The table lists the change in volume per atom and substitution energy of 18 point defects in crystals that contain selenium, calculated with PBE+D3(BJ) in VASP 6.6.1.

| crystal | crystal structure | defect | change in volume (%) | substitution energy (eV) |
|---|---|---|---|---|
| MoSeS | C2/m | Sn-doped, cell of 24 atoms | 3.6 | 4.83 |
| MoSe2 | P6_3/mmc | Sb-doped, cell of 24 atoms | 0.3 | 1.89 |
| Hf3TiSe8 | P2/m | As-doped, cell of 24 atoms | -1.1 | 1.83 |
| W4Se5S3 | P3m1 | N-doped, cell of 36 atoms | -0.9 | 1.71 |
| WSe2 | P6_3/mmc | As-doped, +4.5% biaxial strain in the (0001) plane, cell of 24 atoms | -1.2 | 1.38 |
| TiSn2Se5S | P3m1 | Sb-doped, cell of 36 atoms | 0.3 | 1.37 |
| Hf2Te3Se | P3m1 | P-doped, cell of 24 atoms | 1.1 | 1.24 |
| Bi2TeSe2 | R-3m | As-doped, cell of 35 atoms | -1.8 | 1.22 |
| Ga4TeSe2S | P3m1 | Bi-doped, cell of 32 atoms | -0.3 | 1.07 |
| NbMoSeS3 | P3m1 | Te-doped, cell of 24 atoms | 2.5 | 0.99 |
| Pt2SnSe6 | C2/m | Br-doped, cell of 27 atoms | 0.5 | 0.57 |
| ZnSnSe2 | R3m | Br-doped, cell of 28 atoms | 1.1 | 0.55 |
| WSnSe4 | P-6m2 | Bi-doped, cell of 24 atoms | 1.3 | 0.52 |
| TiSn3Se8 | P-3m1 | In-doped, cell of 36 atoms | -1.2 | 0.38 |
| PtSn3Se2S6 | Cm | I-doped, cell of 24 atoms | 3.2 | 0.31 |
| Sn4SeS7 | P3m1 | Cl-doped, cell of 36 atoms | 1.1 | -0.14 |
| WSeS | P-6m2 | V-doped, cell of 36 atoms | -0.7 | -0.28 |
| NbWTe2Se2 | P-6m2 | Ta-doped, cell of 24 atoms | 1.1 | -0.61 |

Across the table, knowing the change in volume per atom of a crystal says little about its substitution energy. Averaged over the 3 crystals that contain molybdenum, the change in volume per atom is 2.1 %, compared with 0.2 % for the rest. Of all entries, Sn-doped MoSeS has the largest change in volume per atom, 3.6 %, and As-doped Bi2TeSe2 the smallest, -1.8 %.

The defects are neutral, and their energies refer to atoms exchanged with the pure elements.